The table below lists Fermi velocity and density of states near the Fermi level for 8 crystals of space group P4/mmm that contain tantalum. These are calculated values, obtained with LDA using Elk 10.4.9. For the structures themselves, a relaxation with PBE was done first, and these calculations start from it.

```
crystal  mean Fermi velocity (×10⁵ m/s)  DOS within 0.2 eV of the Fermi level (states/eV per atom)
TaNbN2                              8.5                                                       0.41
TaNbC2                              8.4                                                       0.34
TiTaC2                              6.7                                                       0.31
Ta2SiC                              6.6                                                       0.47
TaVC2                               5.1                                                       0.52
HfTa                                4.4                                                       1.41
ZrTa                                4.1                                                       1.58
ScTa                                3.3                                                       1.31
```

At the top end of the density of states near the Fermi level column sits ZrTa with 1.58 states/eV per atom. At the bottom end sits TiTaC2 with 0.31 states/eV per atom. The Fermi velocity and the density of states near the Fermi level broadly run in opposite directions here. A higher Fermi velocity usually means a lower density of states near the Fermi level, though not in every case. The trend does not hold everywhere. TaNbN2 has a higher Fermi velocity than TiTaC2 (8.5 ×10⁵ m/s vs. 6.7 ×10⁵ m/s), and still its density of states near the Fermi level (0.41 states/eV per atom) is higher than that of TiTaC2 (0.31 states/eV per atom).